Below are the calculated elastic constant C13, bulk modulus, elastic constant C44 and elastic constant C33 of 13 crystals of three elements. The calculations used SevenNet-0 as implemented in SevenNet 0.13.0.

<table>
<tr><th>crystal</th><th>structure</th><th>C13 (GPa)</th><th>bulk modulus (GPa)</th><th>C44 (GPa)</th><th>C33 (GPa)</th></tr>
<tr><td>Co6Ni5Ru3</td><td>P3m1</td><td>157.63</td><td>220</td><td>55</td><td>324.4</td></tr>
<tr><td>Sc3InN4</td><td>P4/mmm</td><td>130.19</td><td>196</td><td>105</td><td>326.5</td></tr>
<tr><td>Ti2MoN3</td><td>P-3m1</td><td>249.55</td><td>291</td><td>126</td><td>390.1</td></tr>
<tr><td>ErVC2</td><td>R-3m</td><td>144.98</td><td>194</td><td>82</td><td>356.6</td></tr>
<tr><td>Fe6Ge2B</td><td>P-62m</td><td>139.91</td><td>166</td><td>76</td><td>285.6</td></tr>
<tr><td>Al2CuIr</td><td>P3m1</td><td>109.89</td><td>118</td><td>41</td><td>214.5</td></tr>
<tr><td>CsMgBr3</td><td>R-3m</td><td>8.43</td><td>16</td><td>6</td><td>38.3</td></tr>
<tr><td>CdPbSe2</td><td>P4/mmm</td><td>25.83</td><td>51</td><td>17</td><td>103.5</td></tr>
<tr><td>Cd2TeSe</td><td>P3m1</td><td>28.71</td><td>36</td><td>9</td><td>59.2</td></tr>
<tr><td>HfNbO4</td><td>P-4m2</td><td>71.87</td><td>152</td><td>16</td><td>210.8</td></tr>
<tr><td>ZnSnO3</td><td>R32</td><td>102.48</td><td>153</td><td>39</td><td>220.1</td></tr>
<tr><td>Al4AsP3</td><td>R-3m</td><td>81.37</td><td>114</td><td>65</td><td>180.2</td></tr>
<tr><td>ZrMo3N4</td><td>P-3m1</td><td>261.27</td><td>337</td><td>105</td><td>775.1</td></tr>
</table>

Crystals with a higher elastic constant C13 tend to have a higher elastic constant C33 as well, though not in every case. The tendency does not hold for Co6Ni5Ru3 and Sc3InN4. Although the elastic constant C13 of Co6Ni5Ru3 is higher (157.63 GPa compared with 130.19 GPa), its elastic constant C33 of 324.4 GPa is lower than the 326.5 GPa of Sc3InN4. Of the crystals in the table, 3 contain nitrogen. Their mean elastic constant C13 is 213.67 GPa, against 87.11 GPa for the others.